Here we consider 6 crystals that contain antimony and report their minimum direct gaps, which were calculated at the vdW-DF-cx level with Quantum ESPRESSO 7.5. The geometries were taken from an earlier relaxation with PBEsol. The mean atomic mass is not a result of the calculations but follows directly from the chemical formula.

| crystal | structure | mean atomic mass (u) | minimum direct gap (eV) |
|---|---|---|---|
| Al2InSbAs2 | Imm2 | 73.4 | 0.572 |
| AlIn3SbP3 | Pmm2 | 73.3 | 0.441 |
| Al2GaSbAs2 | Imm2 | 65.9 | 1.062 |
| Al2BSbAs2 | Imm2 | 56.1 | 1.400 |
| MgTiSb2S6 | R3 | 50.8 | 0.835 |
| Na3SbS4 | I-43m | 39.9 | 1.847 |

- Among these crystals, Na3SbS4 has the largest minimum direct gap, at 1.847 eV, while AlIn3SbP3 has the smallest, at 0.441 eV.
- On the whole, the minimum direct gap is smaller where the mean atomic mass is higher, although the trend is not strict.
- Not every pair follows this pattern. Although Al2InSbAs2 has a higher mean atomic mass than AlIn3SbP3, 73.4 u versus 73.3 u, its minimum direct gap of 0.572 eV is larger than that of AlIn3SbP3, which is 0.441 eV.